## Calculated gap between filled and empty levels and maximum shift of a host atom for point defects in crystals that contain cadmium

Below are the gap between filled and empty levels and maximum shift of a host atom for 8 point defects in crystals that contain cadmium. All values were calculated with r2SCAN+D4 using the unnamed code.

| crystal | crystal structure | defect | gap between filled and empty levels (eV) | max. shift of a host atom (Å) |
|---|---|---|---|---|
| Cd5SeS4 | R3m | S interstitial, cell of 31 atoms | 0.9 | 1.43 |
| Cd2PCl | R3m | Cl vacancy, cell of 27 atoms | 0.0 | 0.79 |
| CdSbS2Br | C2/m | Br vacancy, cell of 29 atoms | 0.0 | 0.29 |
| Zn2CdTe3 | P3m1 | Cd-on-Zn antisite (site 1 of 2), cell of 24 atoms | 1.4 | 0.19 |
| MgZnCdTe3 | P3m1 | Zn-on-Cd antisite, cell of 24 atoms | 1.6 | 0.15 |
| MgCdS2 | P3m1 | Cd vacancy, cell of 35 atoms | 0.0 | 0.12 |
| MgCd5S6 | P3m1 | Cd vacancy (site 3 of 5), cell of 47 atoms | 0.0 | 0.10 |
| Cd2SeS | I-42d | Se-on-S antisite, cell of 40 atoms | 1.3 | 0.09 |

Sorting by maximum shift of a host atom does not bring the gap between filled and empty levels into any recognisable order for this set.